We calculated surface energy and density of states near the Fermi level for 6 films that contain oxygen with RPBE. SIESTA was used for all runs. The results are listed below.

```
crystal,crystal structure,film,surface energy (J/m²),DOS within 0.2 eV of the Fermi level (states/eV per atom)
VMnO4(100),Cmmm,6.3 Å,0.393,0.30
VO2(001),P4_2/mnm,4.3 Å,1.280,0.35
CuO(101),P4_2/mmc,10.3 Å,0.645,0.63
HfWO4(010),Cmmm,10.5 Å,0.707,0.72
PtOsO4(010),Cmmm,9.7 Å,0.800,0.86
Ti2O3(0001),R-3c,9.3 Å,1.385,1.09
```

Where the surface energy is higher, the density of states near the Fermi level is mostly higher too. VO2(001) and HfWO4(010) go against this tendency. VO2(001) has the higher surface energy of the two (1.280 J/m² against 0.707 J/m²). Yet its density of states near the Fermi level is lower: 0.35 states/eV per atom against 0.72 states/eV per atom. For Ti2O3(0001) the density of states near the Fermi level is 1.09 states/eV per atom, the highest value here. For VMnO4(100) it is 0.30 states/eV per atom, the lowest value.